The change in volume per atom, substitution energy and distance to the site's neighbours of 8 copper-doped crystals that contain oxygen are given in the table. All of them were obtained from calculations with PBEsol in VASP.

| crystal | crystal structure | defect | change in volume (%) | substitution energy (eV) | mean distance to neighbours (Å) |
|---|---|---|---|---|---|
| MgZn4CdO6 | Pmm2 | Cu-doped, cell of 24 atoms | −0.5 | 2.5 | 1.97 |
| Ba2CoWO6 | Fm-3m | Cu-doped, cell of 40 atoms | 0.5 | 0.8 | 2.10 |
| Mg3CdO4 | P-4m2 | Cu-doped, cell of 32 atoms | −0.5 | 4.9 | 1.98 |
| Mg3Zn3Se5O | R3 | Cu-doped, cell of 24 atoms | −1.8 | 3.3 | 2.05 |
| NiO | R-3m | Cu-doped, cell of 28 atoms | 0.3 | 0.5 | 2.12 |
| Na3AgO | Pm-3m | Cu-doped, cell of 35 atoms | −0.4 | 0.8 | 3.23 |
| ZrO2 | P4_2/nmc | Cu-doped, cell of 24 atoms | −0.9 | 11.5 | 1.91 |
| MgZnO2 | P2 | Cu-doped, cell of 32 atoms | −0.3 | 2.1 | 2.13 |

On the whole, the change in volume per atom goes down as the substitution energy goes up: where the substitution energy is higher, the change in volume per atom is mostly smaller. The tendency does not hold for Cu-doped Ba2CoWO6 and Cu-doped NiO. Although Cu-doped Ba2CoWO6 has a higher substitution energy (0.8 eV against 0.5 eV), its change in volume per atom (0.5 %) is larger than that of Cu-doped NiO (0.3 %). The 3 crystals that contain zinc have a mean change in volume per atom of −0.9 %, the others one of −0.2 %.

We treat the defects as neutral, and the energies assume atoms are exchanged with the pure elements.